**Table of Debye temperature and static permittivity for crystals of space group R3m**

We calculated the Debye temperature and static permittivity of 7 crystals of space group R3m with PBEsol, using the unnamed code. The table collects the results.

| crystal | elastic Debye temperature (K) | static relative permittivity |
|---|---|---|
| Mg3ZnSiSnO8 | 591.4 | 11.50 |
| Sc2GaIn2N5 | 584.6 | 48.18 |
| Zn3BeSeS3 | 376.2 | 8.95 |
| ScSbO3 | 361.2 | 12.95 |
| Mg4CdSe2S3 | 264.3 | 7.52 |
| KClO3 | 261.7 | 5.81 |
| Ba2ClF3 | 206.9 | 7.45 |

Crystals with a higher static permittivity mostly have a higher Debye temperature too. Mg3ZnSiSnO8 and Sc2GaIn2N5 are one counterexample. The static permittivity of Sc2GaIn2N5 (48.18) is higher than that of Mg3ZnSiSnO8 (11.50), but the Debye temperature of Sc2GaIn2N5 (584.6 K) is lower than that of Mg3ZnSiSnO8 (591.4 K). The Debye temperature ranges from 206.9 K for Ba2ClF3 up to 591.4 K for Mg3ZnSiSnO8.